**Computed density of states at the Fermi level and work function in films with (110) faces**

The values in this table were calculated, not taken from elsewhere: density of states at the Fermi level and work function for 13 films with (110) faces, from PBE runs in the unnamed code.

```json
[
  {"crystal": "FeCo(110)", "crystal structure": "CsCl type", "film": "12.1 Å", "DOS at the Fermi level (states/eV per atom)": 0.59, "work function (eV)": 4.844},
  {"crystal": "MnFe2Co3(110)", "crystal structure": "–", "film": "12 Å, Mn at the surface", "DOS at the Fermi level (states/eV per atom)": 0.57, "work function (eV)": 4.628},
  {"crystal": "TiW3Si3Ge2(110)", "crystal structure": "–", "film": "14 Å, Ti at the surface", "DOS at the Fermi level (states/eV per atom)": 0.71, "work function (eV)": 4.489},
  {"crystal": "W3Si3Ge2Sn(110)", "crystal structure": "–", "film": "14 Å, Sn at the surface", "DOS at the Fermi level (states/eV per atom)": 0.69, "work function (eV)": 4.440},
  {"crystal": "WSiGe(110)", "crystal structure": "I4mm", "film": "13.9 Å", "DOS at the Fermi level (states/eV per atom)": 0.62, "work function (eV)": 4.334},
  {"crystal": "In3AsP2(110)", "crystal structure": "P4mm", "film": "8.5 Å", "DOS at the Fermi level (states/eV per atom)": 0.38, "work function (eV)": 4.307},
  {"crystal": "Mn2AlGa(110)", "crystal structure": "Pmmm", "film": "6.5 Å", "DOS at the Fermi level (states/eV per atom)": 0.72, "work function (eV)": 4.547},
  {"crystal": "LaB5C(110)", "crystal structure": "P4mm", "film": "14.7 Å", "DOS at the Fermi level (states/eV per atom)": 0.10, "work function (eV)": 4.485},
  {"crystal": "Fe2Co3Ru(110)", "crystal structure": "–", "film": "12 Å, Ru at the surface", "DOS at the Fermi level (states/eV per atom)": 0.78, "work function (eV)": 4.865},
  {"crystal": "MgTiTlAg(110)", "crystal structure": "F-43m", "film": "12.0 Å", "DOS at the Fermi level (states/eV per atom)": 0.80, "work function (eV)": 4.111},
  {"crystal": "PtW3Si3Ge2(110)", "crystal structure": "–", "film": "14 Å, Pt at the surface", "DOS at the Fermi level (states/eV per atom)": 0.44, "work function (eV)": 4.974},
  {"crystal": "Co(110)", "crystal structure": "fcc", "film": "5.0 Å", "DOS at the Fermi level (states/eV per atom)": 1.16, "work function (eV)": 4.410},
  {"crystal": "TiFe2Co3(110)", "crystal structure": "–", "film": "12 Å, Ti at the surface", "DOS at the Fermi level (states/eV per atom)": 0.63, "work function (eV)": 4.215}
]
```

I could not see any clear link between the density of states at the Fermi level and the work function in these results. In terms of density of states at the Fermi level, Co(110) was at the top with 1.16 states/eV per atom and LaB5C(110) at the bottom with 0.10 states/eV per atom.